# Calculated mean nearest-neighbour distance and minimum direct gap across crystals of space group P4mm

We compute the mean nearest-neighbour distance and minimum direct gap of 10 crystals of space group P4mm with PBEsol+U, using SIESTA, and collect the results in the table. Unlike the other columns, the mean atomic mass depends only on the formula.

| crystal | mean nearest-neighbour distance (Å) | mean atomic mass (u) | minimum direct gap (eV) |
|---|---|---|---|
| MgSnO3 | 2.029 | 38.20 | 1.2 |
| BaSrCu2S2F2 | 2.454 | 56.77 | 2.1 |
| TiSnPb2O6 | 2.098 | 67.70 | 2.1 |
| HfTiPb2O6 | 2.098 | 73.68 | 2.3 |
| MgHfO3 | 2.017 | 50.16 | 2.3 |
| ZrTiPb2O6 | 2.094 | 64.95 | 2.3 |
| MgZrO3 | 2.020 | 32.71 | 2.5 |
| Ba2TiSnO6 | 2.163 | 53.72 | 2.6 |
| Ca2TiSnO6 | 2.046 | 34.27 | 3.0 |
| MgTiO3 | 1.907 | 24.03 | 3.6 |

Crystals with a larger mean nearest-neighbour distance mostly have a higher mean atomic mass as well. An exception is BaSrCu2S2F2, whose mean nearest-neighbour distance of 2.454 Å is larger than that of HfTiPb2O6 (2.098 Å), while its mean atomic mass, 56.77 u, is lower than that of HfTiPb2O6, 73.68 u. The tendency also fails for Ba2TiSnO6 and ZrTiPb2O6. Here Ba2TiSnO6 reaches 2.163 Å in mean nearest-neighbour distance against 2.094 Å for ZrTiPb2O6, so its mean nearest-neighbour distance is larger, yet its mean atomic mass is lower, with 53.72 u against 64.95 u.